Below are the volume per atom and effective electron mass of 6 crystals that contain zirconium. They were calculated, not measured. The method was PBEsol, and the program was CP2K 2026.2.

| crystal | structure | volume per atom (Å³) | electron mass (mₑ) |
|---|---|---|---|
| ZrPdSn | half-Heusler | 21.547 | 0.531 |
| ZrSiN2O | Cc | 15.487 | 2.125 |
| ZrSnO3 | P4mm | 14.514 | 0.314 |
| Ba4ZrTiSn2O12 | I4/mmm | 14.214 | 0.274 |
| NaLaZr2O6 | P4/mmm | 13.797 | 0.518 |
| Ca2ZrTiO6 | Fm-3m | 12.650 | 0.549 |

- Sorted by effective electron mass, the table starts with Ba4ZrTiSn2O12 at 0.274 mₑ. It ends with ZrSiN2O at 2.125 mₑ.
- No clear tendency links the volume per atom to the effective electron mass here.
- Split the table into the 3 crystals that contain tin and the others. The mean effective electron mass is 0.373 mₑ in the first group. It is 1.064 mₑ in the second.